# Mean nearest-neighbour distance and density of states near the Fermi level for single layers

This table collects calculated mean nearest-neighbour distance and density of states near the Fermi level for 11 single layers, obtained with r2SCAN+D3(BJ) as implemented in the unnamed plane-wave code.

| crystal | mean nearest-neighbour distance (Å) | DOS within 0.2 eV of the Fermi level (states/eV per atom) |
|---|---|---|
| Zr2Te3Se | 2.82 | 0.145 |
| TaVS5 | 2.23 | 0.205 |
| TiSe2 | 2.55 | 0.272 |
| TaWMoS6 | 2.41 | 0.282 |
| NbW2S6 | 2.41 | 0.304 |
| HfTaNb2S8 | 2.47 | 0.358 |
| NbWSeS3 | 2.44 | 0.388 |
| NaTiWO4 | 2.06 | 0.417 |
| NbWSe2S2 | 2.46 | 0.464 |
| V2Se | 2.54 | 0.794 |
| TaTeS | 2.58 | 0.951 |

No clear connection between mean nearest-neighbour distance and density of states near the Fermi level appears in these data. For TiSe2 and TaTeS, the mean nearest-neighbour distance is nearly identical (2.55 Å, 2.58 Å), while the density of states near the Fermi level is 0.272 states/eV per atom and 0.951 states/eV per atom respectively. For mean nearest-neighbour distance, the extremes are Zr2Te3Se with 2.82 Å and NaTiWO4 with 2.06 Å.